Films that contain gallium: minimum direct gap and ionisation energy

This table covers 10 films that contain gallium. Their minimum direct gap and ionisation energy were calculated in GPAW 26.7.0 at the PBEsol+D3(BJ) level. Prior to these calculations, each structure was relaxed using r2SCAN.

```
crystal,crystal structure,film,minimum direct gap (eV),ionisation energy (eV)
Al2GaAs2P(11-20),P3m1,4.0 Å,2.028,5.68
Ga5As4P(100),Imm2,4.0 Å,1.729,5.25
Ga2AsP(11-20),R3m,7.8 Å,1.689,5.15
Ga5As3P2(100),Imm2,7.9 Å,1.074,5.15
GaAs(110),zinc blende,12.1 Å,1.069,4.87
Ga6As5P(010),Cm,17.9 Å,1.006,4.96
AlGa2As2P(010),Cm,5.9 Å,0.722,5.32
GaSb(110),zinc blende,13.0 Å,0.710,4.40
Ga2AsN(11-20),P3m1,7.1 Å,0.660,5.03
Ga3Sb2As(100),I-4m2,8.5 Å,0.512,4.50
```

On the whole, entries whose ionisation energy is higher also show a larger minimum direct gap. AlGa2As2P(010) runs against this trend: its ionisation energy is higher than that of Ga2AsP(11-20) (5.32 eV against 5.15 eV), yet its minimum direct gap, at 0.722 eV, is smaller than the 1.689 eV of Ga2AsP(11-20).